Table of ionisation energy, minimum direct gap and electron affinity for films with (010) faces

For 20 films with (010) faces, the ionisation energy, minimum direct gap and electron affinity were calculated at the PBE level using Quantum ESPRESSO 7.5. The results are collected in the following table. These calculations start from structures relaxed with PBEsol.

| crystal | crystal structure | film | ionisation energy (eV) | minimum direct gap (eV) | electron affinity (eV) |
|---|---|---|---|---|---|
| YSc2N3(010) | Immm | 4.6 Å | 3.05 | 0.510 | 2.5 |
| Ba2CuO3(010) | Immm | 8.2 Å | 3.09 | 0.767 | 2.4 |
| ZrS2(010) | P2_1/c | 12.7 Å | 4.13 | 1.046 | 3.4 |
| CdAs(010) | – | 8 Å, As at the surface | 4.55 | 0.752 | 3.9 |
| GaIn2As3(010) | Cc | 19.0 Å | 4.83 | 0.494 | 4.3 |
| BaSn2PbS4(010) | – | 12 Å, Pb at the surface | 4.87 | 1.822 | 3.1 |
| In2IBr(010) | Amm2 | 11.6 Å | 4.89 | 1.593 | 3.6 |
| RuAs2(010) | Pnnm | 15.4 Å | 4.95 | 0.344 | 4.8 |
| Al2InP3(010) | Imm2 | 11.9 Å | 5.53 | 1.739 | 4.4 |
| Ta2O5(010) | Cmmm | 19.5 Å | 5.58 | 2.026 | 4.6 |
| ZrO2(010) | Pnma | 6.8 Å | 5.72 | 3.562 | 2.2 |
| Ga3AlN4(010) | Cm | 7.9 Å | 5.75 | 1.983 | 3.8 |
| LiC(010) | Immm | 12.0 Å | 6.21 | 2.803 | 3.5 |
| ZrHfS4(010) | P2_1/c | 12.5 Å | 6.44 | 0.995 | 5.4 |
| Y2Si2O7(010) | P2_1/c | 16.2 Å | 6.54 | 4.320 | 2.2 |
| Mg2SnO4(010) | Pbam | 14.7 Å | 6.70 | 3.132 | 3.6 |
| PbCO3(010) | Pnma | 10.3 Å | 6.74 | 3.496 | 3.2 |
| TiO2(010) | Pbcn | 11.0 Å | 7.12 | 2.717 | 4.4 |
| HfSnO4(010) | Cmmm | 13.6 Å | 7.31 | 1.959 | 5.4 |
| HfTiO4(010) | P2_1/m | 7.7 Å | 7.42 | 3.923 | 3.5 |

In general, the higher the ionisation energy, the larger the minimum direct gap, although the trend is not strict. The trend does not hold for every pair. HfSnO4(010) has the higher ionisation energy (7.31 eV against 5.72 eV), yet its minimum direct gap is smaller than that of ZrO2(010) (1.959 eV against 3.562 eV).